We used VASP 6.6.1 with PBEsol to calculate the effective electron mass and minimum direct gap of 11 crystals that contain tin. The table shows the values.

```
crystal              electron mass (mₑ)  minimum direct gap (eV)
ZrSnPb2O6 (I4/m)                   0.31                    2.351
Mg4HfSi2SnN8 (P1)                  0.33                    2.842
Li2Tl2SnS4 (Ibam)                  0.47                    2.057
Si2GeSn3N8 (Cm)                    0.25                    1.130
SnO2 (P6_422)                      0.36                    1.994
Sn2Pb4Bi2O13 (Imm2)                0.46                    1.367
Mg2GeSn2O8 (C2/m)                  0.29                    1.788
K5SnAs3 (P2_1/c)                   0.13                    0.589
MgSnO3 (Pca2_1)                    0.25                    1.752
LaNbSn2O6 (R-3)                    0.87                    2.371
HfSnO4 (Pmmm)                      0.31                    1.975
```

In general, a larger minimum direct gap goes with a larger effective electron mass, with some exceptions. For ZrSnPb2O6 and Sn2Pb4Bi2O13 the order is not as expected. ZrSnPb2O6 has a larger minimum direct gap (2.351 eV against 1.367 eV) and a smaller effective electron mass (0.31 mₑ against 0.46 mₑ).

Mg4HfSi2SnN8 and Li2Tl2SnS4 likewise depart from the trend. Of the two, Mg4HfSi2SnN8 has the larger minimum direct gap (2.842 eV and 2.057 eV). The effective electron mass of Mg4HfSi2SnN8 (0.33 mₑ) is nonetheless smaller than that of Li2Tl2SnS4 (0.47 mₑ). The largest minimum direct gap in the table is that of Mg4HfSi2SnN8, 2.842 eV. The smallest is that of K5SnAs3, 0.589 eV.